We calculated the minimum direct gaps of 18 crystals that contain nitrogen with r2SCAN in GPAW 26.7.0 and list the results below. The mean atomic mass is independent of the calculations, being determined by the formula.

| crystal | minimum direct gap (eV) | mean atomic mass (u) |
|---|---|---|
| Sc3AlN4 (P2_1/m) | 0.680 | 27 |
| Ca2AuN (Heusler) | 0.780 | 73 |
| ZrRuN2 (R-3m) | 0.914 | 55 |
| AlIn2N3 (Imm2) | 0.927 | 50 |
| ZnGe2SnN4 (Cm) | 1.073 | 48 |
| SiGeSn4N8 (Pm) | 1.307 | 49 |
| RbTiCuN2 (P-4m2) | 1.391 | 45 |
| ZrSi3GeSnN8 (R3m) | 1.408 | 34 |
| Li3N (P6/mmm) | 1.613 | 9 |
| Hf3Ge3N8 (Pm) | 1.797 | 62 |
| ZrSi2N4 (P2_1/m) | 2.304 | 29 |
| ScInN2 (Pmc2_1) | 2.551 | 47 |
| Al3InN4 (Pm) | 2.621 | 31 |
| TiSiN2O (P2_1) | 2.874 | 24 |
| Y3GeN3O2 (Fmm2) | 2.905 | 46 |
| Lu3GeN3O2 (Fmm2) | 3.108 | 75 |
| Si2GeN4 (P2_1/m) | 4.479 | 26 |
| CsCN (Amm2) | 5.690 | 53 |

No crystal in the table exceeds CsCN in minimum direct gap, at 5.690 eV, and none falls below Sc3AlN4, at 0.680 eV. Knowing the mean atomic mass of a crystal in this set says little about its minimum direct gap.